## Lattice parameter b, density and band gap of crystals of space group Pm that contain nitrogen from calculation

This table gives the lattice parameter b, density and band gap of 18 crystals of space group Pm that contain nitrogen. Every value was computed with LDA using CP2K.

| crystal | b (Å) | density (g/cm³) | band gap (eV) |
|---|---|---|---|
| AlGa5N6 | 3.15 | 5.76 | 2.162 |
| Zr3Si3N8 | 3.13 | 4.22 | 1.854 |
| YMgGaSnN4 | 3.40 | 5.36 | 0.998 |
| AlGaIn2AsN3 | 3.48 | 6.01 | 0.000 |
| Al2GaBN4 | 2.97 | 4.27 | 3.981 |
| Si3GeSn2N8 | 3.07 | 4.94 | 2.484 |
| Si3Ge2SnN8 | 3.02 | 4.69 | 3.107 |
| Sc2GaBN4 | 3.01 | 4.66 | 1.752 |
| MgGaInSnN4 | 3.34 | 5.96 | 0.686 |
| ZrSi3Ge2N8 | 3.01 | 4.35 | 2.485 |
| Ga3InN4 | 3.24 | 6.48 | 1.043 |
| Zr2CN | 3.20 | 7.21 | 0.000 |
| Y2AlGa3In2N8 | 3.38 | 5.79 | 1.102 |
| Si2GeSn3N8 | 3.15 | 5.43 | 1.826 |
| Sc2GaAsN4 | 3.14 | 4.72 | 1.234 |
| Ga2In2As3N | 3.84 | 5.91 | 0.000 |
| ScAlIn2N4 | 3.38 | 5.50 | 1.311 |
| GaAl3N4 | 3.10 | 4.12 | 3.792 |

Sorting by band gap shows a tendency: the larger the band gap, the smaller the lattice parameter b, with some departures. Consider Y2AlGa3In2N8 and Zr2CN. Although the band gap of Y2AlGa3In2N8 is larger (1.102 eV against 0.000 eV), its lattice parameter b is larger: 3.38 Å against 3.20 Å. Splitting the table, the 6 crystals that contain indium average 3.44 Å in lattice parameter b, while the others average 3.11 Å. Ga2In2As3N has the largest lattice parameter b in the table, at 3.84 Å, and Al2GaBN4 the smallest, at 2.97 Å.

Measured band gaps are usually larger than those calculated with LDA.